# Point defects in crystals that contain molybdenum: maximum shift of a host atom, defect formation energy and outward shift of the neighbours

Values of maximum shift of a host atom, defect formation energy and outward shift of the neighbours are given for 12 point defects in crystals that contain molybdenum. All were calculated with PBE+D3(BJ) in GPAW.

```
crystal   crystal structure                                      defect  max. shift of a host atom (Å)  defect formation energy (eV)  mean outward shift of neighbours (Å)
NbMoS4                P-6m2         Mo-on-Nb antisite, cell of 24 atoms                          0.034                          0.42                                   0.0
WMoSe3S                P3m1  Se vacancy (site 1 of 3), cell of 23 atoms                          0.044                          3.08                                   0.0
VMoSeS3                P3m1   S vacancy (site 3 of 3), cell of 23 atoms                          0.033                          3.35                                   0.0
Mo2SeS3              Pmn2_1   S vacancy (site 3 of 3), cell of 23 atoms                          0.055                          3.43                                   0.0
W3MoS8                P-6m2   S vacancy (site 2 of 4), cell of 47 atoms                          0.052                          3.49                                   0.0
Mo2Se3S                P3m1                 S vacancy, cell of 23 atoms                          0.042                          3.61                                   0.0
Zr2WMoS8               P3m1   S vacancy (site 4 of 8), cell of 35 atoms                          0.253                          4.02                                   0.0
WMoSe4                P-6m2          Se-on-W antisite, cell of 24 atoms                          0.152                          4.83                                   0.1
W3MoSe8                Pmm2   W vacancy (site 1 of 3), cell of 23 atoms                          0.053                          4.85                                   0.0
VMoSe2S2              P-6m2                 V vacancy, cell of 23 atoms                          0.102                          5.40                                   0.1
WMoS4                   R3m           S-on-W antisite, cell of 24 atoms                          0.147                          6.29                                   0.0
Ta2WMoS8               Pmm2  Ta vacancy (site 2 of 2), cell of 23 atoms                          0.073                          6.68                                   0.0
```

Where the maximum shift of a host atom is larger, the defect formation energy is mostly higher as well. The tendency does not hold in every case. Compare the S vacancy in Zr2WMoS8 and the Ta vacancy in Ta2WMoS8: the former has the larger maximum shift of a host atom (0.253 Å against 0.073 Å), but its defect formation energy is lower (4.02 eV against 6.68 eV). For the 7 entries that contain tungsten, the mean defect formation energy is 4.75 eV, compared with 3.24 eV for all other entries. The defect formation energy is highest for the Ta vacancy in Ta2WMoS8 (6.68 eV) and lowest for the Mo-on-Nb antisite in NbMoS4 (0.42 eV).

The defects considered carry no charge. Atoms added or removed are exchanged with the pure elements.